Computed values of formation energy, density and volume per atom for crystals of space group I-42m

The table below lists the formation energy, density and volume per atom of 15 crystals of space group I-42m, as calculated with PBEsol in VASP.

```json
[
  {"crystal": "Al4GeSb2Te", "formation energy (eV/atom)": -0.127, "density (g/cm³)": 4.09, "volume per atom (Å³)": 27.98},
  {"crystal": "Ga2CdSiAs4", "formation energy (eV/atom)": -0.197, "density (g/cm³)": 5.18, "volume per atom (Å³)": 23.25},
  {"crystal": "GaAgHg2Te4", "formation energy (eV/atom)": -0.183, "density (g/cm³)": 7.03, "volume per atom (Å³)": 32.15},
  {"crystal": "LaYTi2O6", "formation energy (eV/atom)": -3.299, "density (g/cm³)": 6.03, "volume per atom (Å³)": 11.55},
  {"crystal": "W3P", "formation energy (eV/atom)": -0.186, "density (g/cm³)": 16.76, "volume per atom (Å³)": 14.43},
  {"crystal": "Cu2HgSnS4", "formation energy (eV/atom)": -0.333, "density (g/cm³)": 5.71, "volume per atom (Å³)": 20.88},
  {"crystal": "KYNb2O6", "formation energy (eV/atom)": -2.763, "density (g/cm³)": 5.50, "volume per atom (Å³)": 12.36},
  {"crystal": "HfTi3Se8", "formation energy (eV/atom)": -0.866, "density (g/cm³)": 6.14, "volume per atom (Å³)": 21.50},
  {"crystal": "Ga3InSb4", "formation energy (eV/atom)": -0.100, "density (g/cm³)": 5.61, "volume per atom (Å³)": 30.00},
  {"crystal": "Al3Co4SiGe4", "formation energy (eV/atom)": -0.313, "density (g/cm³)": 6.19, "volume per atom (Å³)": 14.20},
  {"crystal": "AlGa3P4", "formation energy (eV/atom)": -0.445, "density (g/cm³)": 3.70, "volume per atom (Å³)": 20.19},
  {"crystal": "KYTi2O6", "formation energy (eV/atom)": -3.100, "density (g/cm³)": 4.70, "volume per atom (Å³)": 11.29},
  {"crystal": "NaAlHg2S4", "formation energy (eV/atom)": -0.681, "density (g/cm³)": 5.03, "volume per atom (Å³)": 23.92},
  {"crystal": "Al2GaInSb4", "formation energy (eV/atom)": -0.099, "density (g/cm³)": 4.97, "volume per atom (Å³)": 30.32},
  {"crystal": "LiScZr2O6", "formation energy (eV/atom)": -3.097, "density (g/cm³)": 4.45, "volume per atom (Å³)": 12.34}
]
```

Of the crystals listed, Al2GaInSb4 has the highest formation energy (-0.099 eV/atom), while LaYTi2O6 has the lowest formation energy (-3.299 eV/atom). On the whole, a larger volume per atom is accompanied by a higher formation energy, though some exceptions occur. Exceptions do occur. For NaAlHg2S4, a volume per atom of 23.92 Å³ is found together with a formation energy of -0.681 eV/atom, and for W3P, a volume per atom of 14.43 Å³ together with a formation energy of -0.186 eV/atom. Thus NaAlHg2S4 has the larger volume per atom, but its formation energy is lower. The same is observed for HfTi3Se8 relative to Al3Co4SiGe4: with 21.50 Å³ against 14.20 Å³, the volume per atom of HfTi3Se8 is larger, and yet its formation energy is lower, at -0.866 eV/atom compared with -0.313 eV/atom. A mean formation energy of -3.065 eV/atom is obtained for the 4 crystals that contain oxygen, and one of -0.321 eV/atom for the rest.